The table below lists 10 crystals of space group I4/mmm together with their elastic constant C33, Poisson's ratio, elastic constant C13 and elastic constant C11, all of which were calculated with LDA in CP2K.

| crystal | C33 (GPa) | Poisson's ratio | C13 (GPa) | C11 (GPa) |
|---|---|---|---|---|
| YSc2InN4 | 363 | 0.2385 | 127.82 | 368.6 |
| VCo2Si2 | 377 | 0.3253 | 159.56 | 301.3 |
| Ca4P2O | 138 | 0.2151 | 32.89 | 157.0 |
| Ca4As2O | 127 | 0.2075 | 30.48 | 147.7 |
| Si | 197 | 0.2709 | 46.15 | 147.3 |
| Ca4Sb2O | 104 | 0.2211 | 28.37 | 120.5 |
| Ge | 147 | 0.2563 | 34.52 | 113.1 |
| Ca4Bi2O | 96 | 0.2239 | 26.67 | 111.0 |
| SnPb2SeS2 | 160 | 0.2659 | 14.57 | 109.2 |
| Pb3SeS2 | 160 | 0.2610 | 14.28 | 108.6 |

A general trend links the two properties, in that a higher elastic constant C13 usually comes with a higher elastic constant C11. Si and Ca4P2O run against this tendency. Si has the higher elastic constant C13 (46.15 GPa against 32.89 GPa), while its elastic constant C11 of 147.3 GPa is lower than the 157.0 GPa of Ca4P2O.

The same reversal appears when Ge is compared with Ca4As2O. The elastic constant C13 of Ge, 34.52 GPa, is higher than that of Ca4As2O, 30.48 GPa, whereas the elastic constant C11 of Ge is lower, at 113.1 GPa against 147.7 GPa. The elastic constant C11 ranges from 108.6 GPa for Pb3SeS2 up to 368.6 GPa for YSc2InN4, so these two crystals mark the lowest and the highest elastic constant C11 in the table.